Calculations with AM05 in SIESTA give the electron affinity and ionisation energy of the 8 films that contain gallium listed below. The structures used here come from an earlier relaxation with PBE.

| crystal | crystal structure | film | electron affinity (eV) | ionisation energy (eV) |
|---|---|---|---|---|
| Al2GaInN4(11-20) | P3m1 | 6.5 Å | 3.97 | 5.41 |
| Ga2BiP(11-20) | R3m | 6.3 Å | 4.37 | 4.40 |
| AlGaIn2N4(010) | Cm | 8.4 Å | 4.34 | 5.20 |
| GaSe(11-20) | NiAs type | 7.7 Å | 4.07 | 4.85 |
| GaInP2(11-20) | P3m1 | 8.1 Å | 3.53 | 5.25 |
| Ga3AlAs4(010) | Cm | 8.2 Å | 3.79 | 4.96 |
| Ga5SbAs4(11-20) | R3m | 6.2 Å | 4.48 | 4.83 |
| GaAgSe2(110) | I-42d | 4.3 Å | 3.67 | 5.96 |

There is a tendency for the ionisation energy to be lower in crystals whose electron affinity is larger. The tendency does not hold for Al2GaInN4(11-20) and GaInP2(11-20). The electron affinity of Al2GaInN4(11-20) is larger (3.97 eV against 3.53 eV), but its ionisation energy is higher (5.41 eV against 5.25 eV). The electron affinity ranges from 3.53 eV for GaInP2(11-20) to 4.48 eV for Ga5SbAs4(11-20).